### Calculation of ionisation energy and band gap for films with (110) faces

Calculations were carried out with VASP 6.6.1 at the HSE03 level for 9 films with (110) faces. The ionisation energy and band gap obtained are listed below. The crystal structures had been relaxed beforehand with PBE.

```
crystal       crystal structure    film  ionisation energy (eV)  band gap (eV)
BN(110)             zinc blende   5.1 Å                    7.26           3.73
MgO(110)              rock salt  16.5 Å                    5.60           3.23
GePbSe2(110)             P4/mmm  11.9 Å                    4.74           1.23
ZnGeP2(110)               I-42d   7.8 Å                    5.67           1.19
CsRbClF(110)               P4mm   9.5 Å                    6.66           5.61
GaSb(110)           zinc blende   6.6 Å                    4.87           0.54
AlN(110)            zinc blende   7.8 Å                    6.17           3.23
InSb(110)           zinc blende  14.1 Å                    4.79           0.81
RbKIBr(110)              P4/mmm  14.1 Å                    6.39           4.79
```

The band gap and the ionisation energy are found to rise together in most cases. Not every pair fits. For GePbSe2(110) the band gap is 1.23 eV and the ionisation energy is 4.74 eV. For GaSb(110) they are 0.54 eV and 4.87 eV. The ionisation energy of GePbSe2(110) is lower, although its band gap is larger. The band gap ranges from 0.54 eV for GaSb(110) to 5.61 eV for CsRbClF(110).